The following 8 crystals of space group Fm-3m were calculated with PBE in SIESTA 5.4.2. The table gives their elastic constant C12, shear modulus and Debye temperature.

```
crystal     C12 (GPa)  shear modulus (GPa)  elastic Debye temperature (K)
NaSbF6           5.79                    8                         217.57
ZrNbCl6         15.11                   26                         327.21
Rb2MnF6         13.17                    8                         188.24
Cs2PtCl6        12.06                    9                         155.58
K2LiAlF6        38.15                   28                         439.46
NaPF6           11.43                   14                         331.12
NaAsF6           6.45                    8                         223.25
Cs2InSbBr6       6.06                    7                         129.79
```

As a rule, the elastic constant C12 rises as the shear modulus rises, although individual crystals deviate. The tendency does not hold for NaPF6 and Rb2MnF6. Although NaPF6 has a higher shear modulus (14 GPa against 8 GPa), its elastic constant C12 is lower (11.43 GPa against 13.17 GPa).